**Crystals that contain lithium: formation energy, density and mean nearest-neighbour distance**

The formation energy, density and mean nearest-neighbour distance given here for 12 crystals that contain lithium are computed values. They come from PBE calculations carried out with VASP. Unlike the other columns, the mean atomic mass is not computed. It is fixed by the composition.

| crystal | structure | formation energy (eV/atom) | density (g/cm³) | mean atomic mass (u) | mean nearest-neighbour distance (Å) |
|---|---|---|---|---|---|
| LiY3Hg2Pd2 | R-3m | -0.308 | 7.41 | 111.0 | 2.8714 |
| LiY3Cd2Pd2 | R-3m | -0.296 | 6.14 | 88.9 | 2.9071 |
| Li2Ag5 | C2/m | -0.113 | 7.71 | 79.0 | 2.7790 |
| CaLiCu4 | Cmmm | -0.118 | 5.17 | 50.2 | 2.5953 |
| Li3BiO4 | Pmn2_1 | -1.552 | 4.93 | 36.7 | 1.9867 |
| Li6WGeS8 | P-42m | -0.905 | 2.10 | 34.7 | 2.3129 |
| Li2FeOsN6 | R-3 | 0.738 | 5.93 | 34.4 | 1.9137 |
| LiAgF3 | R3c | -1.827 | 4.32 | 34.4 | 1.9541 |
| Li3SbS4 | P-43m | -0.787 | 1.91 | 33.9 | 2.4362 |
| Li7MnAs4 | P-42m | -0.495 | 2.94 | 33.6 | 2.4809 |
| LiNbO3 | R3c | -2.616 | 4.52 | 29.6 | 1.9244 |
| Na5LiF6 | P-3m1 | -2.741 | 2.68 | 19.7 | 2.2899 |

Sorting by density roughly sorts the crystals by mean atomic mass as well. Where the density is higher, the mean atomic mass is usually higher. An example against the trend is LiNbO3. Its density of 4.52 g/cm³ exceeds the 2.10 g/cm³ of Li6WGeS8. Its mean atomic mass of 29.6 u is nonetheless lower than that of Li6WGeS8, which is 34.7 u. Li6WGeS8 has heavier atoms than LiNbO3 but is still the less dense crystal. This follows entirely from the room its atoms take up. The volume per atom of Li6WGeS8 is 27.399 Å³, while that of LiNbO3 is 10.870 Å³. Of all crystals listed, Li2Ag5 has the highest density (7.71 g/cm³). Li3SbS4 has the lowest density (1.91 g/cm³). Volumes from PBE tend to be slightly larger than measured volumes. As a result, the calculated densities are slightly too low.